Computed values of formation energy and band gap: crystals that contain oxygen

Calculations with PBEsol in Quantum ESPRESSO gave the formation energy and band gap shown here for 11 crystals that contain oxygen. The mean atomic mass follows directly from the formula of each crystal and is not a result of the calculations.

\begin{tabular}{lrrr}
\hline
crystal & mean atomic mass (u) & formation energy (eV/atom) & band gap (eV) \\
\hline
Au2ClO3 (R-3m) & 79.6 & 0.080 & 0.00 \\
Sr2TiMnO6 (P4/mmm) & 37.4 & -2.823 & 0.00 \\
HfNbO4 (P2\_1) & 55.9 & -3.043 & 0.00 \\
TiRuO4 (P-42\_1m) & 35.5 & -2.078 & 0.00 \\
Cd5CoO6 (P3m1) & 59.7 & -0.897 & 0.00 \\
Zn3CdO4 (Amm2) & 46.6 & -1.302 & 0.28 \\
RbSbO2 (C2/c) & 59.8 & -1.510 & 2.13 \\
ZrGeO4 (P4/nbm) & 38.0 & -2.634 & 3.58 \\
MgTiO3 (R-3) & 24.0 & -3.059 & 3.63 \\
NaIO3 (P2\_13) & 39.6 & -1.018 & 3.82 \\
ZrHfSi2O8 (I-4m2) & 37.8 & -3.281 & 4.78 \\
\hline
\end{tabular}

The formation energy is highest for Au2ClO3 (0.080 eV/atom) and lowest for ZrHfSi2O8 (−3.281 eV/atom). Where the mean atomic mass is higher, the formation energy is mostly higher as well. Against the trend, HfNbO4, although its mean atomic mass (55.9 u) is higher than that of TiRuO4 (35.5 u), has a formation energy of −3.043 eV/atom, which is lower than the −2.078 eV/atom of TiRuO4. Mean atomic mass: 59.8 u (RbSbO2) against 39.6 u (NaIO3). Formation energy: −1.510 eV/atom (RbSbO2) against −1.018 eV/atom (NaIO3). Here too the mean atomic mass of RbSbO2 is higher and its formation energy is lower, contrary to the tendency. Splitting the table into the 3 crystals that contain titanium and the rest gives a mean formation energy of −2.653 eV/atom for the first group and −1.701 eV/atom for the second.